Point defects in crystals that contain germanium and their calculated maximum gap near the Fermi level and distance to the site's neighbours

The following table reports the maximum gap near the Fermi level and distance to the site's neighbours of 11 point defects in crystals that contain germanium. All values were computed at the LDA level with CP2K.

```json
[
  {"crystal": "Si2GeC3", "crystal structure": "P3m1", "defect": "P-doped, cell of 24 atoms", "max. gap near the Fermi level (eV)": 0.7, "mean distance to neighbours (Å)": 1.881},
  {"crystal": "GeSnO4", "crystal structure": "P-42_1m", "defect": "Ga-doped, cell of 24 atoms", "max. gap near the Fermi level (eV)": 1.6, "mean distance to neighbours (Å)": 1.973},
  {"crystal": "ZnGeSeC", "crystal structure": "I2_12_12_1", "defect": "12.5% Ga, +3% biaxial strain in the (100) plane", "max. gap near the Fermi level (eV)": 0.2, "mean distance to neighbours (Å)": 1.986},
  {"crystal": "SiGe", "crystal structure": "zinc blende", "defect": "B-doped, cell of 32 atoms", "max. gap near the Fermi level (eV)": 0.4, "mean distance to neighbours (Å)": 2.097},
  {"crystal": "Si3Ge", "crystal structure": "Pmma", "defect": "P-doped, cell of 32 atoms", "max. gap near the Fermi level (eV)": 0.2, "mean distance to neighbours (Å)": 2.322},
  {"crystal": "GeSe2", "crystal structure": "–", "defect": "12.5% Al, sheet", "max. gap near the Fermi level (eV)": 0.7, "mean distance to neighbours (Å)": 2.385},
  {"crystal": "Si7Ge", "crystal structure": "Pmm2", "defect": "As-doped, cell of 32 atoms", "max. gap near the Fermi level (eV)": 0.3, "mean distance to neighbours (Å)": 2.406},
  {"crystal": "SiGe2", "crystal structure": "F222", "defect": "5% As, −1% biaxial strain in the (110) plane", "max. gap near the Fermi level (eV)": 0.4, "mean distance to neighbours (Å)": 2.428},
  {"crystal": "Si3Ge7", "crystal structure": "R3m", "defect": "As-doped, cell of 30 atoms", "max. gap near the Fermi level (eV)": 0.3, "mean distance to neighbours (Å)": 2.477},
  {"crystal": "Sc2Ge2Te5", "crystal structure": "P-3m1", "defect": "S-doped, cell of 36 atoms", "max. gap near the Fermi level (eV)": 0.5, "mean distance to neighbours (Å)": 2.755},
  {"crystal": "GeSb2Te4", "crystal structure": "–", "defect": "25% Pb, sheet", "max. gap near the Fermi level (eV)": 0.6, "mean distance to neighbours (Å)": 3.132}
]
```

We find no systematic dependence of the distance to the site's neighbours on the maximum gap near the Fermi level among these crystals.